This section collects distance to the site's neighbours and change in volume per atom for 10 point defects in crystals that contain selenium. All values are my own MACE-MPA-0 results from MACE.

| crystal | crystal structure | defect | mean distance to neighbours (Å) | change in volume (%) |
|---|---|---|---|---|
| NiSe | NiAs type | Fe-doped, cell of 32 atoms | 2.53 | -0.12 |
| Zn3Cd5Se4S4 | Cm | 20% Ga | 2.46 | -1.75 |
| GaCuSe2 | I-42d | C-doped, cell of 32 atoms | 2.11 | -3.41 |
| Zn3SeS2 | R3 | Ga-doped, cell of 24 atoms | 2.39 | -0.02 |
| Zn4SeS3 | Pm | 25% Ga | 2.49 | 2.74 |
| Al2CuAsSe2 | I-4m2 | Bi-doped, cell of 30 atoms | 2.68 | 2.33 |
| NaCrSe2 | R-3m | 14.3% Mg | 2.72 | 0.91 |
| Mg2Cd4SeS5 | P3m1 | Au-doped, cell of 36 atoms | 2.59 | 0.14 |
| K3SbSe4 | R3c | As-doped, cell of 32 atoms | 2.37 | -0.82 |
| Ga2CuAgSe4 | I-4 | Pd-doped, cell of 32 atoms | 2.53 | 0.51 |

As a rule, a larger change in volume per atom goes with a larger distance to the site's neighbours in this table, with some exceptions. Zn4SeS3 with 25% Ga goes against this. Its change in volume per atom is larger than that of Au-doped Mg2Cd4SeS5 (2.74 % against 0.14 %), yet its distance to the site's neighbours is smaller (2.49 Å against 2.59 Å). I find the largest value of change in volume per atom for Zn4SeS3 with 25% Ga, 2.74 %, and the smallest for C-doped GaCuSe2, -3.41 %.